This table holds volume per atom and band gap for 9 crystals that contain oxygen. The values come from AM05 calculations run in SIESTA 5.4.2.

| crystal | structure | volume per atom (Å³) | band gap (eV) |
|---|---|---|---|
| Sr2ZrMnO6 | P4/mmm | 12.7 | 0.000 |
| Zn2SeO | P-4m2 | 16.4 | 0.000 |
| Ga2O3 | R3m | 10.5 | 1.757 |
| NaFeO2 | C2/m | 10.5 | 0.000 |
| SiGeSn2O8 | Cmm2 | 10.6 | 0.875 |
| HfO2 | I4_1/amd | 13.9 | 4.346 |
| Ag2PdSiO4 | I-4m2 | 11.7 | 0.000 |
| KLaTi2O6 | I-42m | 11.8 | 1.898 |
| SrTiO3 | R3m | 11.9 | 1.909 |

For these crystals, the band gap and the volume per atom show no evident connection.